Calculated maximum zone-centre phonon frequency without LO shift, mean nearest-neighbour distance and formation energy for crystals that contain phosphorus

The maximum zone-centre phonon frequency without LO shift, mean nearest-neighbour distance and formation energy given here for 19 crystals that contain phosphorus are results of PET-MAD-S 1.6+D3(BJ) calculations carried out with UPET. The mean atomic mass is not a calculated result but follows from the formula.

```
crystal               max. phonon at Γ, no LO shift (cm⁻¹)  mean atomic mass (u)  mean nearest-neighbour distance (Å)  formation energy (eV/atom)
AsPBr4N2 (Cm)                                       1103.5                  56.7                                 1.93                     -0.3108
Al2PN (P-6m2)                                        755.3                  24.7                                 2.09                     -0.0217
Ag3PS4 (I-42m)                                       485.2                  60.4                                 2.24                     -0.3044
IrPS (Pmn2_1)                                        486.6                  85.1                                 2.25                     -0.8903
MgZnPF (P-6m2)                                       404.2                  34.9                                 2.26                     -1.4995
RuAsP (Pmn2_1)                                       438.6                  69.0                                 2.34                     -0.6008
SiPbP2 (R3m)                                         517.0                  74.3                                 2.35                      0.0084
Ga5AsP4 (R3m)                                        386.2                  54.7                                 2.35                     -0.4977
Al6SbAsP4 (Pm)                                       440.5                  40.2                                 2.39                     -0.5707
Ga6As5P (P3m1)                                       361.0                  68.7                                 2.42                     -0.4373
YGaP2 (P3m1)                                         356.6                  55.1                                 2.45                     -0.7318
As4P3Br3 (Cm)                                        375.4                  63.2                                 2.49                     -0.1174
In5As2P3 (R3m)                                       334.4                  81.7                                 2.56                     -0.3582
In2AsP (R3m)                                         304.4                  83.9                                 2.57                     -0.3595
Sn2AsP (R3m)                                         367.7                  85.8                                 2.57                     -0.0114
LiHgP (half-Heusler)                                 266.7                  79.5                                 2.62                     -0.3541
Rb5PF2 (P4/mmm)                                      219.0                  62.0                                 2.83                     -1.5541
K5AuBiP (P6_3mc)                                     338.1                  79.1                                 3.03                     -0.5226
CsK2P (Heusler)                                      137.9                  60.5                                 3.48                     -0.3595
```

A tendency is seen for the mean nearest-neighbour distance to be smaller in crystals whose maximum zone-centre phonon frequency without LO shift is higher. SiPbP2 does not follow this tendency. Compared with MgZnPF, it has the higher maximum zone-centre phonon frequency without LO shift (517.0 cm⁻¹ against 404.2 cm⁻¹), but the larger mean nearest-neighbour distance (2.35 Å against 2.26 Å).